Change in volume per atom and distance to the site's neighbours of point defects in crystals that contain cadmium

For 12 point defects in crystals that contain cadmium, the change in volume per atom and distance to the site's neighbours were calculated with PBEsol using VASP, and the results are collected in the table below.

```
crystal	crystal structure	defect	change in volume (%)	mean distance to neighbours (Å)
Cd6TeSeS4	P3m1	In-doped, cell of 36 atoms	1.0	2.55
Cd3TeSeS	P3m1	25% P	-2.8	2.55
Li2CdPb	Heusler	Au-doped, cell of 32 atoms	-1.4	2.80
MgCdTe2	R3m	14.3% V, +0.75% biaxial strain in the (0001) plane	-0.2	2.71
CdHgTeS	P3m1	P-doped, cell of 32 atoms	-0.5	2.46
Cd3Ni	Cu3Au type	4.17% Au	-0.6	2.87
CdAs2	I4_122	In-doped, cell of 24 atoms	1.2	2.75
AlInCdO4	R3m	25% Cl, +1.5% biaxial strain in the (0001) plane	19.3	2.53
CaCd2P2	P-3m1	Sb-doped, cell of 30 atoms	0.2	2.89
CdO	Cmc2_1	25% In, +1% biaxial strain in the (11-20) plane	0.6	2.15
Cd2SeS	P3m1	5.56% Ag	-0.6	2.56
Cd3SeS2	P3m1	16.7% Cl	1.0	2.75
```

The change in volume per atom ranges from -2.8 % for Cd3TeSeS with 25% P up to 19.3 % for AlInCdO4 with 25% Cl. In this table the change in volume per atom and the distance to the site's neighbours vary without any obvious connection to one another.